Below you find the density of states near the Fermi level and defect formation energy of 12 point defects in crystals that contain copper. None of these values were measured. They were calculated with PBE in SIESTA.

```
crystal	crystal structure	defect	DOS within 0.4 eV of the Fermi level (states/eV per atom)	defect formation energy (eV)
Al4CuRh	I422	Rh vacancy, cell of 23 atoms	0.415	2.72
AlCuPt2	P4/mmm	Cu vacancy, cell of 31 atoms	0.269	1.35
Al3CuAg2	P3m1	H interstitial, cell of 25 atoms	0.289	0.72
Ba2LaTaCu2O8	P4/mmm	La-on-Ba antisite, cell of 28 atoms	0.100	-1.33
CaCu2O3	Pmmn	O vacancy (4-fold site), cell of 23 atoms	0.326	2.69
Al2CuRh	P4/mmm	Rh-on-Cu antisite, cell of 32 atoms	0.339	-1.72
LuAl8Cu4	I4/mmm	Al-on-Cu antisite, cell of 26 atoms	0.336	1.32
Ni3Cu2AgSn2	Cmmm	Sn-on-Cu antisite (next to 8 Ni and 4 Sn), cell of 32 atoms	0.502	1.26
Al10CuPt4	I4/mmm	Pt vacancy (site 1 of 2), cell of 29 atoms	0.377	3.54
Al3NiCu2	P2/m	Al vacancy (next to 6 Cu and 2 Ni), cell of 23 atoms	0.265	1.27
TiCu	WC type	Cu vacancy, cell of 35 atoms	1.014	1.22
YCu4Au	F-43m	Y-on-Cu antisite, cell of 24 atoms	0.391	1.36
```

We looked for a connection between the defect formation energy and the density of states near the Fermi level. In this table, none is clearly visible.

We treat only neutral defects. The defect energies are given for exchange of atoms with the pure elements.